Using Quantum ESPRESSO 7.5 and PBEsol, the elastic constant C11 and transverse speed of sound were calculated for 8 crystals of three elements. The results are tabulated below.

| crystal | C11 (GPa) | transverse speed of sound (km/s) |
|---|---|---|
| Tl3SbSe3 (R3m) | 36.88 | 1.05 |
| Cs2BrCl (Heusler) | 33.72 | 1.44 |
| ZnHgS2 (R3m) | 96.25 | 1.89 |
| LiAlAg2 (Heusler) | 109.83 | 2.35 |
| MgNi2Sb (Heusler) | 157.01 | 2.43 |
| YInN2 (P3m1) | 191.93 | 2.44 |
| Ga2InN3 (P3m1) | 287.82 | 3.50 |
| TiSiO4 (I-4) | 145.54 | 3.70 |

- The highest transverse speed of sound in the table belongs to TiSiO4 (3.70 km/s), and the lowest to Tl3SbSe3 (1.05 km/s).
- There is a general tendency for the elastic constant C11 to increase along with the transverse speed of sound, with some departures from it.
- The trend does not hold for TiSiO4 and YInN2. Although the transverse speed of sound of TiSiO4 is higher (3.70 km/s compared with 2.44 km/s), its elastic constant C11 of 145.54 GPa is lower than the 191.93 GPa of YInN2.